# Computed surface energy and electron affinity for films with (100) faces that contain oxygen

We calculated the surface energy and electron affinity of 7 films with (100) faces that contain oxygen with PBE in GPAW. The results are collected in the table.

```
crystal         crystal structure    film  surface energy (J/m²)  electron affinity (eV)
Na4ZrCO6(100)                  C2  14.0 Å                   0.46                   1.529
YClO(100)                  P4/nmm   9.8 Å                   0.71                   1.747
MgO(100)                 P4_2/mnm   5.6 Å                   0.77                   1.897
Na6PbO5(100)                 I4mm  11.7 Å                   0.77                   3.452
ZrHfO4(100)                  P2_1   5.1 Å                   1.39                   3.885
MgGeO3(100)                  C2/m  11.6 Å                   0.74                   5.283
NbSi2BiO8(100)              I-4m2   3.4 Å                   0.59                   5.334
```

Of the crystals listed, ZrHfO4(100) has the highest surface energy (1.39 J/m²) and Na4ZrCO6(100) the lowest (0.46 J/m²). For these crystals, the electron affinity and the surface energy appear unrelated.